### Results for crystals that contain aluminium: volume per atom and density

The table lists the volume per atom and density of 11 crystals that contain aluminium, calculated with r2SCAN+rVV10 in the unnamed code. The mean atomic mass follows directly from the formula of each crystal and is not a calculated result.

```
crystal     structure  volume per atom (Å³)  density (g/cm³)  mean atomic mass (u)
Al2TlAs3        P-3m1                  20.7              6.5                  80.5
Al2Ru           Pn-3m                  25.0              3.4                  51.7
Ti3Al           Fm-3m                  16.5              4.3                  42.6
Ti3Al           P-6m2                  16.9              4.2                  42.6
Al2Cu          I4/mcm                  14.3              4.5                  39.2
TiAl3            Pmm2                  15.9              3.4                  32.2
AlP       zinc blende                  20.4              2.4                  29.0
Al2GaN3          Imm2                  10.7              4.3                  27.6
AlN              Cmcm                  10.3              3.3                  20.5
Al2O3            C2/c                  11.4              3.0                  20.4
ScAlH6            R-3                   7.2              2.2                   9.7
```

Crystals with a higher mean atomic mass tend to have a higher density as well, though not without exceptions. The tendency does not hold for Al2Ru compared with Al2Cu. With mean atomic mass values of 51.7 u and 39.2 u, their densities are 3.4 g/cm³ and 4.5 g/cm³, so the density of Al2Ru is lower. For Al2Ru, heavier atoms are found than for Al2Cu, yet a lower density. More room is taken up per atom in Al2Ru, 25.0 Å³ against 14.3 Å³, which fully explains this because density is mean atomic mass over volume per atom. Likewise, the tendency is not followed by TiAl3 and Al2GaN3. A higher mean atomic mass is found for TiAl3 than for Al2GaN3 (32.2 u and 27.6 u, respectively), while the density of TiAl3, at 3.4 g/cm³, is lower than that of Al2GaN3, at 4.3 g/cm³. The lower density of TiAl3 compared with Al2GaN3 is explained by its larger volume per atom, 15.9 Å³ against 10.7 Å³. The higher mean atomic mass of TiAl3 is outweighed by this, as density is mean atomic mass over volume per atom. The density is highest for Al2TlAs3, with 6.5 g/cm³, and lowest for ScAlH6, with 2.2 g/cm³.